The table lists the lattice parameter c, maximum zone-centre phonon frequency without LO shift and Fermi velocity of 8 crystals of the NiAs type, calculated with PBEsol in the unnamed plane-wave code.

<table>
<tr><th>crystal</th><th>c (Å)</th><th>max. phonon at Γ, no LO shift (cm⁻¹)</th><th>mean Fermi velocity (×10⁵ m/s)</th></tr>
<tr><td>ZrS</td><td>7.0091</td><td>342</td><td>3.83</td></tr>
<tr><td>PdS</td><td>5.6546</td><td>222</td><td>4.31</td></tr>
<tr><td>AuPb</td><td>5.5905</td><td>146</td><td>11.85</td></tr>
<tr><td>AlAs</td><td>5.9675</td><td>383</td><td>6.47</td></tr>
<tr><td>TiSe</td><td>6.7543</td><td>266</td><td>2.68</td></tr>
<tr><td>NiBi</td><td>5.1549</td><td>222</td><td>6.29</td></tr>
<tr><td>TiSi</td><td>8.2663</td><td>436</td><td>4.89</td></tr>
<tr><td>NbPt</td><td>5.3118</td><td>218</td><td>3.45</td></tr>
</table>

In the table, TiSi has the largest lattice parameter c, at 8.2663 Å, and NiBi has the smallest lattice parameter c, at 5.1549 Å. The maximum zone-centre phonon frequency without LO shift and the lattice parameter c tend to rise together. An exception: NiBi, with a higher maximum zone-centre phonon frequency without LO shift than AuPb (222 cm⁻¹ against 146 cm⁻¹), has a lattice parameter c of 5.1549 Å, which is smaller than the 5.5905 Å of AuPb.